# Substitution energy, change in volume per atom and maximum gap near the Fermi level, cadmium-doped crystals

Listed here are 9 cadmium-doped crystals and their substitution energy, change in volume per atom and maximum gap near the Fermi level, each value calculated by VASP 6.6.1 with PBEsol.

\begin{tabular}{lrrrrr}
\hline
crystal & crystal structure & defect & substitution energy (eV) & change in volume (\%) & max. gap near the Fermi level (eV) \\
\hline
Al2GaN3 & P3m1 & Cd-doped, cell of 24 atoms & 3.994 & 2.926 & 2.01 \\
Sc4AlN5 & R-3m & Cd-doped, cell of 40 atoms & 5.143 & 2.252 & 0.24 \\
AlGaAg2Se4 & I-4 & Cd-doped, cell of 32 atoms & 1.032 & 1.252 & 0.64 \\
AlInP2 & I-42d & Cd-doped, cell of 32 atoms & 1.140 & -0.145 & 1.58 \\
GaInP2 & R3m & Cd-doped, cell of 32 atoms & 0.831 & -0.400 & 0.61 \\
NaHO & Pbcm & Cd-doped, cell of 24 atoms & 2.898 & 7.254 & 2.15 \\
AlGa2N3 & Immm & Cd-doped, cell of 30 atoms & 3.349 & 2.878 & 1.25 \\
Sc2Ga2InN5 & R3m & Cd-doped, cell of 40 atoms & 2.817 & 1.752 & 1.52 \\
Al2GaInSb4 & Cm & Cd-doped, cell of 32 atoms & 0.459 & -0.401 & 0.38 \\
\hline
\end{tabular}

Change in volume per atom is largest for Cd-doped NaHO (7.254 %) and smallest for Cd-doped Al2GaInSb4 (-0.401 %). On the whole, substitution energy follows change in volume per atom: the larger the change in volume per atom, the higher the substitution energy, with exceptions. Compare Cd-doped NaHO and Cd-doped Sc4AlN5. Cd-doped NaHO has a larger change in volume per atom (7.254 % vs 2.252 %), but its substitution energy is lower: 2.898 eV vs 5.143 eV. Crystals that contain indium (4 of them) average 0.201 % in change in volume per atom. The others average 3.312 %.

All defects are neutral, with energies referred to atoms exchanged with the pure elements.